For 10 crystals that contain phosphorus, the table gives the minimum optical phonon frequency and bulk modulus as calculated with PET-OMat-S+D3(BJ) in UPET.

```
crystal,min. optical phonon at Γ (cm⁻¹),bulk modulus (GPa)
SbPN2Cl4 (Cm),35,8.8
Mg2PI (R-3m),37,48.1
Ga3SbAsP (Cm),43,63.4
Ga3In2AsP4 (Imm2),54,70.4
Al5As2P3 (R3m),56,82.0
AlGa4As4P (Cm),63,69.9
MgCdSn2P4 (I-4),65,61.0
NaLaMg4P4 (P2/m),107,58.0
AlGa2P2N (Cm),112,100.0
ZrPCl (P3m1),126,34.2
```

Sorting by minimum optical phonon frequency does not bring the bulk modulus values into any clear order.